For this table we calculated the band gaps of 9 crystals of space group P31m that contain sulfur, using r2SCAN as implemented in VASP. Before these calculations, the crystal structures had been relaxed with PBEsol. Keep in mind that the mean atomic mass comes from the chemical formula, not from the calculations.

| crystal | mean atomic mass (u) | band gap (eV) |
|---|---|---|
| Pb3SeS2 | 127 | 1.5 |
| Cs4Au6S5 | 125 | 2.6 |
| Mg3Hg3Se5S | 92 | 0.8 |
| Cd3SeS2 | 80 | 1.4 |
| Cr3Ag2TeSe5S | 77 | 0.0 |
| Zn6Te3SeS2 | 77 | 0.9 |
| Mg3Hg3SeS5 | 76 | 1.1 |
| GaIn2Cu3Se3S3 | 69 | 0.0 |
| Ga2InCu3Se3S3 | 65 | 0.0 |

As a rule of thumb for this set, the higher the mean atomic mass, the larger the band gap, with some exceptions. An example that goes the other way: the mean atomic mass of Mg3Hg3Se5S (92 u) is higher than that of Mg3Hg3SeS5 (76 u), and still Mg3Hg3Se5S has a smaller band gap, 0.8 eV compared with 1.1 eV. Cr3Ag2TeSe5S and Mg3Hg3SeS5 have nearly the same mean atomic mass (77 u and 76 u), but their band gaps clearly differ: 0.0 eV against 1.1 eV.